This log entry collects the transverse speed of sound, effective electron mass, effective hole mass and Poisson's ratio of 8 crystals of space group Pm-3m, calculated at the PBE level in SIESTA 5.4.2.

```
crystal   transverse speed of sound (km/s)  electron mass (mₑ)  hole mass (mₑ)  Poisson's ratio
Cu4Br3Cl                               1.4               0.313            0.70           0.4054
KNa3I4                                 1.5               0.308            0.87           0.2875
Ba4SeS3                                2.4               0.395            0.53           0.2516
Ba4Se3S                                2.2               0.376            0.49           0.2506
Li4I3Br                                2.0               0.449            0.89           0.2288
RbK3H4                                 2.4               0.481            1.07           0.2005
Na4H3F                                 3.6               0.460            1.46           0.1919
Na3LiH4                                4.2               0.648            1.01           0.1573
```

Range of Poisson's ratio: from 0.1573 for Na3LiH4 up to 0.4054 for Cu4Br3Cl. Set side by side, Poisson's ratio and effective electron mass mostly run against each other, a higher Poisson's ratio going with a smaller effective electron mass. An exception is Cu4Br3Cl against KNa3I4. Its Poisson's ratio is higher (0.4054 against 0.2875), yet its effective electron mass is larger (0.313 mₑ against 0.308 mₑ). Those that contain hydrogen, 3 in number, average a Poisson's ratio of 0.1832. For the other crystals the mean is 0.2848.